# The change in volume per atom, substitution energy, maximum gap near the Fermi level and distance to the site's neighbours of bromine-doped crystals

Here we summarize PBEsol calculations in the unnamed code of the change in volume per atom, substitution energy, maximum gap near the Fermi level and distance to the site's neighbours for 9 bromine-doped crystals.

| crystal | crystal structure | defect | change in volume (%) | substitution energy (eV) | max. gap near the Fermi level (eV) | mean distance to neighbours (Å) |
|---|---|---|---|---|---|---|
| SrTiO3 | cubic perovskite | Br-doped, cell of 40 atoms | 4.656 | 5.662 | 1.75 | 2.316 |
| BaTiO3 | R3m | Br-doped, cell of 35 atoms | 4.074 | 4.646 | 1.92 | 2.463 |
| LiNbO3 | R3c | Br-doped, cell of 40 atoms | 5.451 | 4.603 | 2.50 | 2.520 |
| ZnS | P6_3mc | Br-doped, cell of 32 atoms | 2.796 | 2.059 | 1.96 | 2.629 |
| CdS | wurtzite | Br-doped, cell of 48 atoms | 1.740 | 0.727 | 1.05 | 2.840 |
| Cd8Se3S5 | P3m1 | Br-doped, cell of 48 atoms | 1.665 | 0.556 | 0.52 | 2.860 |
| Mg2Cd3Te3Se2 | Cm | Br-doped, cell of 30 atoms | 0.452 | 0.323 | 0.97 | 2.874 |
| Sn2SeS3 | R-3m | Br-doped, cell of 24 atoms | 0.269 | -0.418 | 0.71 | 2.875 |
| Zn2TeSe | P2 | Br-doped, cell of 24 atoms | 2.482 | 0.706 | 0.64 | 2.990 |

Of all the crystals listed, Br-doped Zn2TeSe has the largest distance to the site's neighbours (2.990 Å) and Br-doped SrTiO3 the smallest (2.316 Å). The substitution energy and the distance to the site's neighbours tend to move in opposite directions, so a higher substitution energy usually comes with a smaller distance to the site's neighbours. One exception is Br-doped Zn2TeSe, with a substitution energy of 0.706 eV and a distance to the site's neighbours of 2.990 Å, compared with Br-doped Mg2Cd3Te3Se2, with a substitution energy of 0.323 eV and a distance to the site's neighbours of 2.874 Å. Its substitution energy is higher, but its distance to the site's neighbours is larger. The mean distance to the site's neighbours is 2.433 Å for the 3 crystals that contain oxygen and 2.845 Å for all others. Defects are taken as neutral, and atoms removed or added are exchanged with the pure elements.